### Crystals of space group R-3m that contain molybdenum: density and volume per atom

The calculations cover 9 crystals of space group R-3m that contain molybdenum. They were run with LDA in SIESTA. The table collects the resulting density and volume per atom.

| crystal | density (g/cm³) | volume per atom (Å³) |
|---|---|---|
| Ti2Nb2MoC5 | 7.1 | 10.3 |
| Mo2SiC | 7.7 | 12.5 |
| CoNiMo2Si2 | 7.2 | 14.0 |
| RuMo | 11.5 | 14.2 |
| CoPdMo2Si2 | 7.5 | 15.2 |
| CoPtMo2Si2 | 9.0 | 15.5 |
| CoRuMo4 | 9.6 | 15.7 |
| Nb2W3Mo3 | 13.6 | 15.7 |
| NbMo | 9.5 | 16.5 |

A larger volume per atom usually means a higher density in this table. The link is a tendency, not an exact one. One exception is CoPtMo2Si2 against RuMo. CoPtMo2Si2 has the larger volume per atom (15.5 Å³ against 14.2 Å³). Yet its density is lower: 9.0 g/cm³ against 11.5 g/cm³. Take the mean atomic mass in u. Divide it by the volume per atom in Å³. Multiply by 1.6605, and the result is the density in g/cm³. CoPtMo2Si2 and Nb2W3Mo3 have nearly the same volume per atom: 15.5 Å³ and 15.7 Å³. Their density differs clearly: 9.0 g/cm³ against 13.6 g/cm³.